The table lists the band gaps of 17 crystals of space group P3m1 that contain cadmium, calculated with PBE in SIESTA. A relaxation with PBEsol precedes these calculations and supplies the structures. The calculations do not produce the mean atomic mass. It follows from the formula. Some of these crystals exist only on paper, and calculations like these cannot show whether all of them can be made.

\begin{tabular}{lrr}
\hline
crystal & mean atomic mass (u) & band gap (eV) \\
\hline
MgZn2CdS4 & 49 & 2.11 \\
ZnCd7Te8 & 117 & 0.95 \\
ZnCdSeS & 72 & 0.76 \\
Cd4HgS5 & 81 & 0.71 \\
Zn5CdTe5S & 92 & 0.48 \\
Cd4HgTe5 & 129 & 0.44 \\
MgZnCd2O4 & 47 & 0.43 \\
Zn3CdO4 & 47 & 0.28 \\
Cd4HgSe5 & 105 & 0.21 \\
BeCd3O4 & 51 & 0.20 \\
ZnCd4HgTe4Se2 & 115 & 0.17 \\
Mg3Cd5 & 79 & 0.00 \\
Cd3Hg3TeS5 & 102 & 0.00 \\
Cd4As2S & 90 & 0.00 \\
ZnCdO2 & 52 & 0.00 \\
Zn3Cd3TeS5 & 68 & 0.00 \\
CdSiTeC & 70 & 0.00 \\
\hline
\end{tabular}

Knowing the band gap of a crystal in this table tells us little about its mean atomic mass.